**Crystals that contain niobium, minimum direct gaps**

For 6 crystals that contain niobium I calculated the minimum direct gaps with revPBE, running the calculations in Elk. The table lists the results. All structures come from an earlier relaxation with PBEsol, and I used them as they were. Unlike the other columns, the mean atomic mass needs no calculation beyond the formula.

```
crystal     structure  minimum direct gap (eV)  mean atomic mass (u)
LuNbO4          P-4m2                      2.0                  55.3
KCaHfNbO6       F-43m                      2.6                  44.7
YNbO4           P-4m2                      2.2                  41.0
NbInO4          P-4m2                      2.4                  45.3
ScNbO4          P-4m2                      2.2                  33.6
CsCaHfNbO6      F-43m                      2.6                  54.0
```

Across this table, the mean atomic mass shows no clear dependence on the minimum direct gap.